**Crystals of space group Pm-3m: elastic constant C44, Poisson's ratio and density**

Below are 13 crystals of space group Pm-3m. For each, the elastic constant C44, Poisson's ratio and density are given. The values come from PET-OMat-S calculations in UPET.

```
crystal	C44 (GPa)	Poisson's ratio	density (g/cm³)
Fe4C	31.05	0.391	7.344
Se	3.58	0.464	5.755
ZnMo3N	77.38	0.306	8.880
ZnFe3C	60.23	0.286	7.645
GaBi3Br3	1.24	0.416	6.658
TiTa3P4	42.28	0.311	9.256
Ti3NbN4	119.45	0.269	6.054
NbSi3N4	41.90	0.343	4.748
La3CoBr3	17.42	0.276	5.429
Sc3SnC	73.96	0.190	4.729
MgMn3C	59.42	0.263	5.671
Bi	10.07	0.321	9.843
Ru3GaC	104.55	0.270	9.847
```

Sorting by density gives no clear order in the Poisson's ratio. Ru3GaC has the highest density in the table, 9.847 g/cm³. Sc3SnC has the lowest density, 4.729 g/cm³. Se and MgMn3C have nearly the same density: 5.755 g/cm³ and 5.671 g/cm³. Their Poisson's ratio differs clearly: 0.464 and 0.263.